## Crystals of two elements: electron–phonon coupling constant and product of resistivity and mean free path

The table below lists the electron–phonon coupling constant and product of resistivity and mean free path of 7 crystals of two elements, as calculated with r2SCAN in the unnamed code.

\begin{tabular}{lrrr}
\hline
crystal & structure & electron–phonon coupling λ & resistivity × mean free path (×10⁻¹⁶ Ω m²) \\
\hline
AlCo & CsCl type & 0.06 & 19.34 \\
CdPt & P4/mmm & 0.16 & 11.34 \\
TiH2 & I4/mmm & 0.24 & 15.90 \\
TiAu & P4/nmm & 0.25 & 14.01 \\
LaCu2 & P6/mmm & 0.46 & 11.35 \\
CuW & P4/mmm & 0.73 & 6.12 \\
TiAl & WC type & 1.00 & 8.12 \\
\hline
\end{tabular}

The extremes of the product of resistivity and mean free path in this set are AlCo, at 19.34 ×10⁻¹⁶ Ω m², and CuW, at 6.12 ×10⁻¹⁶ Ω m², the former being the largest and the latter the smallest. As a rule, those crystals whose product of resistivity and mean free path is larger have an electron–phonon coupling constant that is smaller. Not every crystal fits. TiAu has a larger product of resistivity and mean free path than CdPt (14.01 ×10⁻¹⁶ Ω m² against 11.34 ×10⁻¹⁶ Ω m²), but a larger electron–phonon coupling constant (0.25 against 0.16).